### Shear modulus and formation energy of crystals of space group P2/m

The table lists shear modulus and formation energy for 10 crystals of space group P2/m, calculated with PET-OMat-S+D3(BJ) in UPET. The mean atomic mass follows from the chemical formula and is therefore not an output of the calculations.

<table>
<tr><th>crystal</th><th>shear modulus (GPa)</th><th>mean atomic mass (u)</th><th>formation energy (eV/atom)</th></tr>
<tr><td>YSc2InN4</td><td>118</td><td>44</td><td>-1.480</td></tr>
<tr><td>Sc7InN8</td><td>145</td><td>34</td><td>-1.842</td></tr>
<tr><td>BiSbTe3</td><td>16</td><td>143</td><td>-0.175</td></tr>
<tr><td>ZrHf2TiS8</td><td>29</td><td>63</td><td>-1.611</td></tr>
<tr><td>CaYScTe2Se2</td><td>28</td><td>84</td><td>-1.635</td></tr>
<tr><td>CaCdBr4</td><td>9</td><td>79</td><td>-1.722</td></tr>
<tr><td>FeSeS</td><td>112</td><td>56</td><td>-0.557</td></tr>
<tr><td>TaBiBr8</td><td>7</td><td>103</td><td>-1.035</td></tr>
<tr><td>Sb4Te5Se</td><td>15</td><td>120</td><td>-0.160</td></tr>
<tr><td>CaSc2Te2Se2</td><td>28</td><td>78</td><td>-1.565</td></tr>
</table>

On the whole, mean atomic mass decreases as shear modulus increases. Entries with a higher shear modulus mostly show a lower mean atomic mass. BiSbTe3 and CaCdBr4 deviate from this tendency. BiSbTe3 has the higher shear modulus of the two (16 GPa against 9 GPa), yet its mean atomic mass is higher than that of CaCdBr4 (143 u against 79 u).